This section reports calculated bulk modulus and shear modulus for 12 crystals that contain titanium. All values were obtained with PET-MAD-S 1.6 as implemented in UPET.

<table>
<tr><th>crystal</th><th>bulk modulus (GPa)</th><th>shear modulus (GPa)</th></tr>
<tr><td>TiNb3N4 (Imm2)</td><td>255.47</td><td>214.36</td></tr>
<tr><td>Hf4TiN5 (I4/mmm)</td><td>230.27</td><td>131.55</td></tr>
<tr><td>Hf3Ti2NbN6 (Amm2)</td><td>232.22</td><td>128.52</td></tr>
<tr><td>Zr2TiMoN4 (P2/m)</td><td>247.60</td><td>127.42</td></tr>
<tr><td>Hf3TiAl2C2 (P-6m2)</td><td>132.85</td><td>113.16</td></tr>
<tr><td>ZrTi3Si4Ge4 (C2)</td><td>114.69</td><td>83.13</td></tr>
<tr><td>Ti3SeS2 (Cm)</td><td>118.74</td><td>76.27</td></tr>
<tr><td>Ti3MoSi3Ge (Pmm2)</td><td>129.73</td><td>69.83</td></tr>
<tr><td>TiTaAlRh (P4mm)</td><td>161.87</td><td>59.21</td></tr>
<tr><td>Ti2PtMoSi4 (Pm)</td><td>154.38</td><td>55.14</td></tr>
<tr><td>Ti6AuIr (Pm-3)</td><td>135.68</td><td>49.77</td></tr>
<tr><td>TiRe3Te4S4 (R3m)</td><td>61.19</td><td>25.87</td></tr>
</table>

The bulk modulus ranges from 61.19 GPa for TiRe3Te4S4 to 255.47 GPa for TiNb3N4. As a rule, the crystals whose bulk modulus is higher are also those whose shear modulus is higher. The tendency is not without exceptions.

One departure from the trend concerns Ti2PtMoSi4 and ZrTi3Si4Ge4. With a bulk modulus of 154.38 GPa, Ti2PtMoSi4 lies above ZrTi3Si4Ge4 at 114.69 GPa, but its shear modulus, 55.14 GPa, is lower than that of ZrTi3Si4Ge4, 83.13 GPa. Another exception is found for TiTaAlRh and Hf3TiAl2C2. Although TiTaAlRh has the higher bulk modulus, at 161.87 GPa against 132.85 GPa, its shear modulus of 59.21 GPa is lower than the 113.16 GPa obtained for Hf3TiAl2C2. Among the crystals in the table, 4 contain nitrogen. Their mean bulk modulus is 241.39 GPa, while that of the rest is 126.14 GPa.